This brief records the minimum direct gap and electron affinity calculated for 13 films that contain nitrogen. All values came from PBEsol calculations run in VASP 6.6.1.

```
crystal           crystal structure    film  minimum direct gap (eV)  electron affinity (eV)
YScN2(010)                     C2/m   6.6 Å                    1.083                   2.177
ScAlN2(010)                      Cm   5.1 Å                    1.804                   2.455
Al2GaB3N6(10-10)               P31m  12.8 Å                    2.430                   2.478
Sr3AlN3(0001)                P6_3/m  10.7 Å                    0.592                   2.811
Sc3Al2N5(100)                  C2/m  13.2 Å                    0.965                   3.166
Sc4AlN5(110)                 I4/mmm   6.6 Å                    0.412                   3.180
Sc2AlGaN4(110)               P4/mmm   4.3 Å                    0.439                   3.270
ScGa2InN4(11-20)               P3m1   6.7 Å                    1.543                   3.580
GaAl3N4(010)                     Cm   4.7 Å                    1.829                   3.647
GaPN2O(010)                      Cm  17.6 Å                    3.132                   4.299
ZnGeN2(010)                  Pna2_1  12.8 Å                    1.653                   4.386
Al2GaInN4(100)                  I-4   6.8 Å                    0.446                   4.618
TiMoN2O2(001)                  C2/m   6.3 Å                    1.653                   5.023
```

The electron affinity was largest for TiMoN2O2(001), with 5.023 eV, and smallest for YScN2(010), with 2.177 eV. In this set, the electron affinity did not follow the minimum direct gap in any clear way.